Results for crystals of four elements: formation energy, volume per atom, bulk modulus and transverse speed of sound

This table holds calculated formation energy, volume per atom, bulk modulus and transverse speed of sound for 11 crystals of four elements. The method was SevenNet-l3i5, run in SevenNet 0.13.0.

```
crystal            formation energy (eV/atom)  volume per atom (Å³)  bulk modulus (GPa)  transverse speed of sound (km/s)
ZrHfTiN3 (P3m1)                       -1.7308                 11.23               255.4                              3.74
ZnGaInTe4 (I-4)                       -0.3955                 33.27                27.8                              1.67
GaInTeSe (P2/m)                       -0.3105                 27.05                33.3                              1.68
TiTaV2C4 (P2/m)                       -0.6300                  9.88               291.6                              4.51
Ta3Mo3C2N (P3)                        -0.4374                 13.18               248.5                              2.60
BaSrCdP2 (Cmc2_1)                     -0.9281                 29.13                40.5                              2.13
Mg2GaIn3O8 (R-3m)                     -1.9194                 12.67               136.8                              3.24
ZrHfGe2O8 (C222)                      -2.4144                 12.82               164.3                              3.00
PbSbAsO6 (P-31c)                      -1.3426                 14.26                99.2                              2.64
Mg2SiSnO6 (Cm)                        -2.2849                 12.12                84.9                              3.28
AlGaI6O18 (P3)                        -0.7448                 15.13                27.2                              1.82
```

For TiTaV2C4, the transverse speed of sound is 4.51 km/s. No other crystal here reaches that. At the other end stands ZnGaInTe4, with 1.67 km/s. In most pairs of crystals, the one with the higher transverse speed of sound has the smaller volume per atom. BaSrCdP2 is an exception. Its transverse speed of sound is higher than that of GaInTeSe, 2.13 km/s against 1.68 km/s. Yet its volume per atom is larger, 29.13 Å³ against 27.05 Å³. 4 crystals in the table contain gallium. Their mean transverse speed of sound is 2.10 km/s. The others average 3.13 km/s.